# Calculated Fermi velocity, maximum atomic spin moment and density of states near the Fermi level of crystals that contain nickel

We begin with a table of 9 crystals that contain nickel. It shows the Fermi velocity, maximum atomic spin moment and density of states near the Fermi level of each crystal, calculated in FLEUR with PBEsol. It should be mentioned that the crystal structures were taken from an earlier relaxation with PBE.

```
crystal,mean Fermi velocity (×10⁵ m/s),max. spin moment of an atom (μB),DOS within 0.2 eV of the Fermi level (states/eV per atom)
Ni3Pt (Fm-3m),2.160,0.58,1.8
MnNi (R-3m),2.652,0.00,1.7
NiPd (P4/mmm),2.721,0.80,1.7
CoNiPtRu (Pmmm),2.589,1.62,1.6
Mn3Ni (Cu3Au type),2.599,0.00,1.4
Ni3Cu (I4/mmm),2.095,0.58,1.3
Co2NiCu (P-6m2),3.109,1.71,0.9
FeCoNiPt (P4mm),2.626,2.83,0.9
MnNiSb (half-Heusler),7.831,3.65,0.3
```

Among these crystals, the density of states near the Fermi level is highest for Ni3Pt and lowest for MnNiSb, with values of 1.8 states/eV per atom and 0.3 states/eV per atom respectively. In most cases, a crystal whose density of states near the Fermi level is higher has a maximum atomic spin moment that is smaller. The tendency does not hold for every pair. Compare NiPd and Mn3Ni: NiPd has the higher density of states near the Fermi level (1.7 states/eV per atom against 1.4 states/eV per atom), while its maximum atomic spin moment is larger (0.80 μB against 0.00 μB).